For 10 films with (110) faces, we collect here the electron affinity, minimum direct gap and ionisation energy as calculated with rSCAN using VASP 6.6.1. We used crystal structures relaxed earlier with r2SCAN.

| crystal | crystal structure | film | electron affinity (eV) | minimum direct gap (eV) | ionisation energy (eV) |
|---|---|---|---|---|---|
| Al4CO4(110) | Cmc2_1 | 9.6 Å | 3.9 | 0.319 | 4.21 |
| Mg2Ge(110) | antifluorite | 13.5 Å | 3.4 | 0.695 | 4.06 |
| InSb(110) | zinc blende | 13.8 Å | 4.0 | 0.754 | 4.79 |
| Si(110) | Ia-3 | 9.3 Å, H-capped | 4.0 | 0.762 | 4.72 |
| SrCaPCl(110) | P4/mmm | 15.2 Å | 2.6 | 0.918 | 3.49 |
| GaSb(110) | zinc blende | 13.0 Å | 4.1 | 0.931 | 4.73 |
| CdO(110) | zinc blende | 5.4 Å | 4.7 | 1.013 | 5.74 |
| MgSe(110) | zinc blende | 12.6 Å | 3.2 | 3.342 | 6.55 |
| BeSe(110) | zinc blende | 3.7 Å | 2.7 | 4.585 | 6.68 |
| SiGeO4(110) | C222_1 | 14.9 Å | 3.8 | 4.937 | 8.67 |

There is a general trend for the ionisation energy to be higher where the minimum direct gap is larger. Not every crystal follows this pattern. Compare SrCaPCl(110) and Al4CO4(110), whose minimum direct gap values are 0.918 eV and 0.319 eV, respectively. Although the minimum direct gap of SrCaPCl(110) is larger, its ionisation energy (3.49 eV) is lower than that of Al4CO4(110) (4.21 eV). The largest minimum direct gap in the table belongs to SiGeO4(110) (4.937 eV), and the smallest to Al4CO4(110) (0.319 eV).